Maximum zone-centre phonon frequency without LO shift and lattice parameter a for crystals with the rock-salt structure that contain hydrogen

The maximum zone-centre phonon frequency without LO shift and lattice parameter a of 7 crystals with the rock-salt structure that contain hydrogen in this table come from r2SCAN calculations in the unnamed code. Mean atomic masses come from the formulas, not from the calculations.

```
crystal  mean atomic mass (u)  max. phonon at Γ, no LO shift (cm⁻¹)   a (Å)
NiH                     29.85                                   543  3.6800
KH                      20.05                                   480  5.6584
RbH                     43.24                                   442  6.0047
NaH                     12.00                                   542  4.7950
VH                      25.98                                  1060  3.9217
CoH                     29.97                                   678  3.6850
LiH                      3.97                                   606  4.0050
```

A smaller lattice parameter a is mostly found in crystals whose maximum zone-centre phonon frequency without LO shift is higher. Compare VH and NiH: the maximum zone-centre phonon frequency without LO shift is higher for VH (1060 cm⁻¹, against 543 cm⁻¹), but the lattice parameter a is larger (3.9217 Å, against 3.6800 Å). The maximum zone-centre phonon frequency without LO shift barely separates NiH from NaH (543 cm⁻¹, 542 cm⁻¹). The lattice parameter a does: 3.6800 Å for NiH, 4.7950 Å for NaH. VH has the highest maximum zone-centre phonon frequency without LO shift in the table, 1060 cm⁻¹, and RbH the lowest, 442 cm⁻¹. Down one group the maximum zone-centre phonon frequency without LO shift falls steadily, as the series LiH 606 cm⁻¹, NaH 542 cm⁻¹, KH 480 cm⁻¹, RbH 442 cm⁻¹ shows.